## Crystals that contain oxygen and their effective hole mass and shear modulus

We calculated the effective hole mass and shear modulus of 8 crystals that contain oxygen with HISS, using the unnamed code, and the results are collected in the table. The mean atomic mass comes straight from the formula and is not an outcome of the calculations.

| crystal | hole mass (mₑ) | mean atomic mass (u) | shear modulus (GPa) |
|---|---|---|---|
| CaGeO3 (cubic perovskite) | 0.91 | 32.14 | 144 |
| TiZn2GeO6 (R3) | 2.98 | 34.73 | 114 |
| SrCaGe2O6 (Pmma) | 0.93 | 36.90 | 144 |
| Zn2SiSnO6 (R3) | 2.62 | 37.35 | 121 |
| LuScV2O8 (I-4m2) | 4.23 | 37.48 | 59 |
| SiGeSn2O8 (I-4m2) | 3.23 | 38.84 | 93 |
| GdYSc2O6 (Pmn2_1) | 0.97 | 43.21 | 95 |
| HfZn2SiO6 (R3) | 3.27 | 43.33 | 119 |

There is an inverse tendency here: a higher shear modulus usually comes with a smaller effective hole mass. One exception is HfZn2SiO6 compared with GdYSc2O6. Although the shear modulus of HfZn2SiO6 is higher, at 119 GPa against 95 GPa, its effective hole mass of 3.27 mₑ is larger than the 0.97 mₑ of GdYSc2O6.